### Minimum direct gap, effective electron mass, effective hole mass and mean nearest-neighbour distance of crystals of space group P3m1

Each row of the table is one of 8 crystals of space group P3m1. The columns give the minimum direct gap, effective electron mass, effective hole mass and mean nearest-neighbour distance from PBE calculations. VASP was used for all of them.

| crystal | minimum direct gap (eV) | electron mass (mₑ) | hole mass (mₑ) | mean nearest-neighbour distance (Å) |
|---|---|---|---|---|
| NaAsTeSe | 0.7 | 0.304 | 0.213 | 2.684 |
| Zn5HgSe3S3 | 0.7 | 0.096 | 0.296 | 2.424 |
| AlGa4InP6 | 0.9 | 0.190 | 0.319 | 2.401 |
| MgZn5Pb2Te8 | 1.1 | 0.650 | 0.480 | 2.752 |
| Mg6Te2SeS3 | 1.4 | 0.229 | 0.498 | 2.555 |
| LaSc2AlO6 | 3.2 | 1.971 | 1.401 | 2.151 |
| Zn2GeO3 | 1.0 | 0.275 | 1.985 | 2.027 |
| CsLiS2 | 1.3 | 0.569 | 2.085 | 2.677 |

The minimum direct gap and the effective hole mass tend to go together. A larger minimum direct gap mostly comes with a larger effective hole mass. An exception appears with Mg6Te2SeS3 and Zn2GeO3. Of the two, Mg6Te2SeS3 has the larger minimum direct gap: 1.4 eV versus 1.0 eV. Its effective hole mass, however, is smaller: 0.498 mₑ versus 1.985 mₑ. The largest effective hole mass in the table is that of CsLiS2. The smallest is that of NaAsTeSe.

Calculations of this kind do not show whether all of these crystals can be made. Some of them exist only on paper.